The following table contains calculated ionisation energy, surface energy and electron affinity for 8 films that contain lead. All calculations used PBE and were run in GPAW.

```
crystal          crystal structure    film  ionisation energy (eV)  surface energy (J/m²)  electron affinity (eV)
SnPbTe3(11-20)                 R3m   4.3 Å                     4.8                  0.174                     4.7
Pb5SeS4(100)                  C2/m  12.3 Å                     4.8                  0.338                     3.8
Pb3Te2Se(10-10)              P-3m1   7.9 Å                     4.7                  0.304                     4.1
PbTe(001)                rock salt  19.7 Å                     4.7                  0.149                     3.6
SnPbSe2(100)                P4/nmm   8.7 Å                     4.5                  0.195                     3.6
Ge2SnPb(11-20)                P3m1   8.9 Å                     4.4                  0.480                     4.2
Pb3SeS2(100)                  C2/m   6.4 Å                     4.4                  0.454                     4.3
PbSe(110)                rock salt  10.9 Å                     4.2                  0.501                     4.1
```

PbSe(110) shows the highest surface energy of all entries, 0.501 J/m². At the other end of the range lies PbTe(001), with 0.149 J/m². As a rule, though not in every case, the surface energy is lower for crystals whose ionisation energy is higher.

Pb5SeS4(100) and PbTe(001) provide a counterexample. The ionisation energy of Pb5SeS4(100) is higher (4.8 eV against 4.7 eV), but the surface energy of Pb5SeS4(100) is higher (0.338 J/m² against 0.149 J/m²). The 3 crystals that contain tellurium have a mean surface energy of 0.209 J/m², compared with 0.394 J/m² for the remainder.